The following table gives the density and mean nearest-neighbour distance of 8 crystals of three elements, as calculated with optB88-vdW in SIESTA.

| crystal | density (g/cm³) | mean nearest-neighbour distance (Å) |
|---|---|---|
| HfTi3Si8 (Amm2) | 5.0 | 2.5322 |
| SnPbTe2 (Pmma) | 6.8 | 3.2673 |
| Cd5Se2S3 (R3m) | 4.9 | 2.5894 |
| Zr5WN6 (C2/m) | 8.4 | 2.2568 |
| HgPdPb4 (I422) | 11.6 | 3.0787 |
| In4BrCl3 (P4/mmm) | 4.7 | 3.3154 |
| Mg2SnO4 (spinel) | 4.6 | 2.0438 |
| Mg4PI5 (P-62m) | 3.5 | 2.6996 |

The density was highest for HgPdPb4, at 11.6 g/cm³, and lowest for Mg4PI5, at 3.5 g/cm³. Ordering the crystals by density did not bring their mean nearest-neighbour distance into any evident pattern.